The table lists the surface energy, band gap and ionisation energy of 9 films that contain gallium. All values were calculated with PBEsol in Quantum ESPRESSO 7.5.

| crystal | crystal structure | film | surface energy (J/m²) | band gap (eV) | ionisation energy (eV) |
|---|---|---|---|---|---|
| GaInO3(10-11) | R-3 | 8.6 Å | 1.648 | 1.3 | 6.486 |
| Al3GaInP5(11-20) | R3m | 7.8 Å | 0.854 | 1.3 | 5.583 |
| AlGa3In2N6(10-10) | P31m | 9.9 Å | 1.601 | 1.2 | 5.461 |
| Ga4InP5(010) | Cm | 7.8 Å | 0.806 | 1.2 | 5.337 |
| AlGa3As3P(010) | Cm | 7.9 Å | 0.740 | 1.0 | 5.161 |
| Ga3In2As3P2(010) | Imm2 | 8.1 Å | 0.675 | 0.8 | 4.910 |
| AlGa2B3N6(010) | Cm | 4.3 Å | 1.492 | 0.6 | 4.982 |
| Al2Ga3P5(11-20) | R3m | 5.8 Å | 0.984 | 0.4 | 5.528 |
| Ga4InSbAs4(11-20) | R3m | 6.2 Å | 0.615 | 0.2 | 4.907 |

Sorted by surface energy, the table starts with Ga4InSbAs4(11-20) at 0.615 J/m². It ends with GaInO3(10-11) at 1.648 J/m². In most pairs of crystals, the one with the higher ionisation energy also has the higher surface energy. Al3GaInP5(11-20) and AlGa3In2N6(10-10) go against this tendency. Al3GaInP5(11-20) has the higher ionisation energy, 5.583 eV against 5.461 eV. Yet its surface energy is lower, 0.854 J/m² against 1.601 J/m². Taken together, the 3 crystals that contain arsenic average 0.677 J/m² in surface energy. The remaining crystals average 1.231 J/m².